r2SCAN calculations with VASP 6.6.1 were performed for 6 argon interstitials, and the resulting defect formation energy and density of states near the Fermi level are given in the table.

| crystal | crystal structure | defect | defect formation energy (eV) | DOS within 0.4 eV of the Fermi level (states/eV per atom) |
|---|---|---|---|---|
| ThCu2 | P6/mmm | Ar interstitial, cell of 37 atoms | 5.71 | 0.66 |
| Mg2Sc | P6_3/mmc | Ar interstitial, cell of 25 atoms | 4.77 | 0.86 |
| Sc3S2 | R-3m | Ar interstitial, cell of 36 atoms | 3.97 | 0.61 |
| SrPt3P | P4/nmm | Ar interstitial, cell of 31 atoms | 4.92 | 0.32 |
| Ge | Ia-3 | Ar interstitial, cell of 33 atoms | 3.92 | 0.19 |
| CuAsS | Pnma | Ar interstitial, cell of 25 atoms | 3.56 | 0.11 |

With 5.71 eV, the defect formation energy of the Ar interstitial in ThCu2 is the highest in the set. The lowest defect formation energy, 3.56 eV, is calculated for the Ar interstitial in CuAsS. A higher defect formation energy is generally accompanied by a higher density of states near the Fermi level, although the trend is not strict. An exception is provided by the Ar interstitial in ThCu2 and the Ar interstitial in Mg2Sc: the Ar interstitial in ThCu2 has the higher defect formation energy (5.71 eV against 4.77 eV), yet its density of states near the Fermi level is lower (0.66 states/eV per atom against 0.86 states/eV per atom). Although the defect formation energies of the Ar interstitial in Sc3S2 and the Ar interstitial in Ge are almost equal, at 3.97 eV and 3.92 eV, their densities of states near the Fermi level differ markedly, at 0.61 states/eV per atom and 0.19 states/eV per atom. All defects are neutral. Their energies are given with respect to exchange of atoms with the pure elements.